# Films that contain silicon: electron affinity, band gap and ionisation energy

The table below lists the electron affinity, band gap and ionisation energy of 14 films that contain silicon, all calculated with LDA in VASP. The atomic positions and cell shapes come from an earlier relaxation with r2SCAN.

| crystal | crystal structure | film | electron affinity (eV) | band gap (eV) | ionisation energy (eV) |
|---|---|---|---|---|---|
| Si3Ge4C(11-20) | P3m1 | 3.7 Å | 4.343 | 0.70 | 5.0 |
| SiO2(100) | rutile | 6.3 Å | 4.343 | 4.69 | 9.0 |
| SiGe(100) | Iba2 | 10.2 Å, H-capped | 4.060 | 0.21 | 4.3 |
| SiGe3(100) | C2/m | 19.5 Å, H-capped | 3.939 | 0.53 | 4.5 |
| Si3Sn(110) | C2/m | 11.6 Å, H-capped | 3.840 | 1.07 | 4.9 |
| HfSiO4(110) | I4_1/amd | 9.3 Å | 3.825 | 4.37 | 8.2 |
| SrGaSiH(11-20) | P3m1 | 8.3 Å | 3.630 | 0.46 | 4.1 |
| Si2Ge(100) | Imm2 | 7.8 Å, H-capped | 3.625 | 1.10 | 4.7 |
| TiSiC2(11-20) | P3m1 | 9.7 Å | 3.612 | 0.89 | 4.5 |
| SiGe2(101) | I4_1/amd | 7.7 Å, H-capped | 3.471 | 1.16 | 4.6 |
| MgSiN2(11-20) | R-3m | 5.7 Å | 2.736 | 2.24 | 5.0 |
| Y2Si2O7(010) | P2_1/c | 10.8 Å | 2.698 | 4.01 | 6.7 |
| GeSiC2(100) | P-4m2 | 4.7 Å, H-capped | 2.429 | 2.63 | 5.1 |
| SiC(11-20) | wurtzite | 7.7 Å, H-capped | 2.383 | 2.90 | 5.3 |

- If we order the crystals by band gap, the ionisation energy mostly increases along the list as well.
- Check SiGe2(101) and Si3Ge4C(11-20) for yourself. SiGe2(101) has the larger band gap (1.16 eV, against 0.70 eV for Si3Ge4C(11-20)), yet its ionisation energy (4.6 eV) is lower than that of Si3Ge4C(11-20) (5.0 eV).
- Averaged over the 3 crystals that contain oxygen, the ionisation energy is 8.0 eV, against 4.7 eV for the remaining crystals.
- Looking down the ionisation energy column, the largest value belongs to SiO2(100) (9.0 eV) and the smallest to SrGaSiH(11-20) (4.1 eV).